We used the unnamed code with r2SCAN to calculate the elastic constant C11, Debye temperature and band gap of 12 crystals that contain indium, and the table summarizes what came out.

```
crystal                    C11 (GPa)  elastic Debye temperature (K)  band gap (eV)
Cs2InSbBr6 (Fm-3m)             41.58                          136.0          0.260
AlIn3Sb3N (P3m1)               64.86                          178.8          0.000
In3BAs2P2 (R3m)               102.87                          288.9          0.000
GaIn5SbP5 (P3m1)              105.92                          282.2          0.000
AlIn3As3N (P3m1)              110.57                          278.9          0.000
Ga3InP4 (P3m1)                149.32                          399.4          1.256
InP (rock salt)               165.96                          326.7          0.000
Zr2InC (P6_3/mmc)             264.43                          447.3          0.000
YInO3 (R32)                   272.11                          450.6          3.263
InN (rock salt)               294.44                          511.6          0.424
AlInO3 (cubic perovskite)     322.89                          619.8          0.000
Sc2InN3 (P4/mmm)              411.61                          706.1          0.669
```

Across the table, the elastic constant C11 ranges from 41.58 GPa for Cs2InSbBr6 to 411.61 GPa for Sc2InN3. The elastic constant C11 tends to follow the Debye temperature, being higher for most crystals whose Debye temperature is higher. In3BAs2P2 and AlIn3As3N run against this tendency. Although the Debye temperature of In3BAs2P2 is higher, 288.9 K as against 278.9 K, its elastic constant C11 (102.87 GPa) is lower than that of AlIn3As3N (110.57 GPa). The 3 crystals that contain antimony have a mean elastic constant C11 of 70.79 GPa, compared with 232.69 GPa for the others. Some of these crystals exist only on paper, and calculations like these do not show which of them can be made.